We calculated the formation energy and band gap of 17 crystals of space group Pmma that contain oxygen with PBEsol in VASP 6.6.1 and give the results in the table. The mean atomic mass needs no calculation of the crystal. It is fixed by the chemical formula.

| crystal | formation energy (eV/atom) | band gap (eV) | mean atomic mass (u) |
|---|---|---|---|
| InCu3O2 | −0.403 | 0.000 | 56.24 |
| NbWCO | −0.684 | 0.000 | 76.19 |
| MgZnCd2O4 | −1.468 | 0.000 | 47.31 |
| WTeO6 | −1.494 | 0.000 | 50.93 |
| WGeO5 | −1.738 | 0.197 | 48.07 |
| CrWO6 | −1.785 | 0.000 | 41.48 |
| TaFePb2O6 | −1.807 | 0.000 | 74.72 |
| CaSnO2 | −2.083 | 0.706 | 47.70 |
| YZrNO2 | −2.554 | 0.873 | 45.23 |
| LaZrNO2 | −2.751 | 1.310 | 55.23 |
| LaTiNO2 | −2.814 | 0.725 | 46.56 |
| TaNbO4F2 | −2.859 | 1.173 | 46.98 |
| LaHfNO2 | −2.861 | 1.272 | 72.68 |
| Zr2TiSnO8 | −2.947 | 1.908 | 39.75 |
| BaSrZr2O6 | −3.408 | 3.388 | 50.34 |
| LaYAl2O6 | −3.434 | 3.930 | 37.78 |
| Sr2ZrHfO6 | −3.459 | 3.747 | 54.09 |

Down the group, the band gap goes up at some steps and down at others: LaTiNO2 0.725 eV, LaZrNO2 1.310 eV, LaHfNO2 1.272 eV. Sorting by formation energy roughly sorts by band gap as well, but in the opposite direction. One case against the tendency: WGeO5 has a formation energy of −1.738 eV/atom and TaFePb2O6 one of −1.807 eV/atom, but the band gap of WGeO5 (0.197 eV) is larger than that of TaFePb2O6 (0.000 eV). Split by whether they contain zirconium, the crystals give mean band gaps of 2.245 eV (the 5 that do) and 0.667 eV (the rest). These calculations say nothing about whether each crystal can be made, and some of them exist only on paper.